Table of heat capacity at 300 K, Grüneisen parameter and Poisson's ratio for crystals that contain tellurium

The table lists heat capacity at 300 K, Grüneisen parameter and Poisson's ratio for 13 crystals that contain tellurium, calculated with PBEsol in VASP 6.6.1.

```
crystal     structure  isobaric heat capacity at 300 K (J/(K·mol of atoms))  Grüneisen parameter at 300 K  Poisson's ratio
MgCd3Te4           Cm                                                    24                          0.35             0.36
Hg4TeS3         P-43m                                                    24                          0.36             0.38
Mg4Te3Se        P-43m                                                    23                          0.41             0.36
ZnHgTeSe          R3m                                                    24                          0.61             0.34
Al2CdTe4          I-4                                                    24                          0.61             0.26
AlGaAg2Te4        I-4                                                    24                          0.68             0.34
Te5Se              P1                                                    25                          1.06             0.24
KInTe2         I4/mcm                                                    25                          1.29             0.25
K8TeSe3         Pm-3m                                                    25                          1.32             0.29
K2HgSnTe4       I-42m                                                    25                          1.32             0.28
KYTe2            R-3m                                                    25                          1.37             0.25
Sr2TeS         P4/mmm                                                    25                          1.91             0.24
Cd3TeSe2        P-3m1                                                    26                          2.50             0.32
```

Poisson's ratio and Grüneisen parameter tend to move in opposite directions in this table. Compare Cd3TeSe2 (Poisson's ratio 0.32, Grüneisen parameter 2.50) with Te5Se (Poisson's ratio 0.24, Grüneisen parameter 1.06). Here the crystal with the higher Poisson's ratio has the larger Grüneisen parameter.